Calculated values of Poisson's ratio, transverse speed of sound and formation energy for crystals that contain germanium

The table below lists the Poisson's ratio, transverse speed of sound and formation energy of 18 crystals that contain germanium, as they were calculated with PET-OMat-S in UPET 0.3.1.

```
crystal             Poisson's ratio  transverse speed of sound (km/s)  formation energy (eV/atom)
VCo2SiGe (Cmcm)              0.4082                             2.194                     −0.1661
Pd3Pt3SiGe2 (Pm)             0.3893                             1.731                     −0.5398
Pd3Ge (Cu3Au type)           0.3477                             2.315                     −0.3776
Pd2SiGe (P2_1/c)             0.3439                             2.347                     −0.4899
Ru4GeP (P4mm)                0.3298                             2.962                     −0.1080
Ir4SiGe3 (Pm)                0.3227                             2.336                     −0.4060
Ta2Co4Si3Ge (Amm2)           0.3221                             2.886                     −0.3868
CoNi3Si3Ge (Pm)              0.3214                             3.179                     −0.4331
Co2Ni2Si3Ge (Pm)             0.3190                             3.221                     −0.4347
Nb3GeN (Cmcm)                0.3144                             3.227                     −0.7390
Fe3GeN (Cmcm)                0.2954                             2.795                     −0.1057
TiSi4GeN8 (I-4)              0.2794                             5.412                     −0.9034
FeCo3Si3Ge (R3)              0.2717                             3.810                     −0.4652
Ge4Te2SeS (P2/m)             0.2425                             2.333                     −0.1165
ZrTi9Ge6 (Amm2)              0.2414                             3.594                     −0.7157
Si3Ge8C (Pm)                 0.2264                             3.254                      0.2010
TiNbSi3Ge (C2)               0.2082                             4.393                     −0.4924
Si7Ge3 (R3m)                 0.2055                             4.187                      0.0172
```

As a tendency, the Poisson's ratio decreased across the table as the transverse speed of sound increased. This did not hold for CoNi3Si3Ge and Ge4Te2SeS. The transverse speed of sound of CoNi3Si3Ge was higher (3.179 km/s against 2.333 km/s), while its Poisson's ratio was higher (0.3214 against 0.2425).

The transverse speed of sound of Pd2SiGe, 2.347 km/s, lay close to that of Ge4Te2SeS, 2.333 km/s. Their Poisson's ratio, on the other hand, was clearly different: 0.3439 against 0.2425. The transverse speed of sound ranged from 1.731 km/s for Pd3Pt3SiGe2 to 5.412 km/s for TiSi4GeN8. Splitting the table into the 3 crystals that contain titanium and the rest gave mean values of the transverse speed of sound of 4.466 km/s and 2.852 km/s, respectively.